# Band gaps of crystals that contain oxygen

What follows are the calculated band gaps of 8 crystals that contain oxygen. The method was PBEsol, and the program was Elk 10.4.9. The geometries used here were relaxed in advance with r2SCAN. The mean atomic mass needs no simulation. Each formula determines it.

| crystal | mean atomic mass (u) | band gap (eV) |
|---|---|---|
| LiO (zinc blende) | 11.5 | 0.00 |
| Y3GaO (Pm-3m) | 70.5 | 0.00 |
| CuO (P4_2/mmc) | 39.8 | 0.00 |
| Mn3TeO6 (R-3) | 38.8 | 0.15 |
| AgBiO2 (R-3m) | 87.2 | 0.83 |
| TaAgO3 (R-3c) | 67.4 | 1.86 |
| SnSiO4 (Cmmm) | 35.1 | 2.15 |
| La2ScAlO6 (R-3) | 44.6 | 4.29 |

Knowing the mean atomic mass of a crystal here says little about its band gap.